Films with (110) faces that contain vanadium: mean nearest-neighbour distance and surface energy

The table below lists 17 films with (110) faces that contain vanadium with their mean nearest-neighbour distance and surface energy, all of them calculated with MACE-MPA-0 in MACE 0.3.16.

```
crystal         crystal structure    film  mean nearest-neighbour distance (Å)  surface energy (J/m²)
VIr(110)                   P4/mmm   7.7 Å                               2.6362                    2.9
Nb4V2C3(110)                 C2/m   6.0 Å                               2.0615                    2.7
V(110)                        bcc  12.6 Å                               2.5352                    2.5
VFe(110)                CsCl type   6.0 Å                               2.4274                    2.3
VNi2(110)                    Immm  10.2 Å                               2.4569                    2.3
TiVSi4(110)                  F222   8.1 Å                               2.4536                    2.3
V2MnCo(110)                P4/mmm   4.0 Å                               2.4133                    2.1
VCoSi(110)           half-Heusler  15.3 Å                               2.3233                    2.1
VNiPt(110)                   Pmmm   6.4 Å                               2.5461                    1.9
ScVMnCo(110)                 P4mm   4.1 Å                               2.3818                    1.6
VSiGe(110)                   F222   4.1 Å                               2.4840                    1.6
VCo2Sn(110)               Heusler   6.4 Å                               2.5028                    1.4
TiVSi2Ge2(110)               F222   4.2 Å                               2.5048                    1.3
ScVAl2(110)                  Pmmm   4.6 Å                               2.5835                    1.2
VN(110)               zinc blende  10.8 Å                               1.8503                    1.2
ScVGe4(110)                  F222   8.8 Å                               2.6055                    1.1
HfVO4(110)                 I4_1md   9.5 Å                               1.8989                    0.7
```

Of all the crystals here, the surface energy is highest for VIr(110) (2.9 J/m²) and lowest for HfVO4(110) (0.7 J/m²). If you try to line up the surface energies against the mean nearest-neighbour distances, no clear pattern comes out for these crystals. Averaged over the 3 crystals that contain scandium, the surface energy is 1.3 J/m². For the remaining ones it is 1.9 J/m².